Listed below are 10 crystals of space group P-42m together with their mean nearest-neighbour distance and effective hole mass. The values come from LDA calculations performed in CP2K 2026.2.

| crystal | mean nearest-neighbour distance (Å) | hole mass (mₑ) |
|---|---|---|
| YAl2GaN4 | 1.95 | 1.58 |
| CaZn6CdS8 | 2.35 | 0.46 |
| Al4SbAsP2 | 2.42 | 0.26 |
| B4SbAs2P | 2.03 | 0.25 |
| Al4SbAs2P | 2.43 | 0.24 |
| AlGaB2As4 | 2.19 | 0.21 |
| Zn4Te2SeS | 2.42 | 0.20 |
| Si5GeSn2 | 2.42 | 0.16 |
| Cd4Te2SeS | 2.62 | 0.11 |
| Al4Bi2SbAs | 2.57 | 0.11 |

Taken as a whole, the entries with a larger effective hole mass show a smaller mean nearest-neighbour distance in most cases. The trend does not hold for Al4SbAsP2 and AlGaB2As4. Although the effective hole mass of Al4SbAsP2 is larger (0.26 mₑ compared with 0.21 mₑ), its mean nearest-neighbour distance of 2.42 Å is larger than the 2.19 Å of AlGaB2As4. Of all entries, Cd4Te2SeS shows the largest mean nearest-neighbour distance (2.62 Å). At the other end stands YAl2GaN4, with 1.95 Å.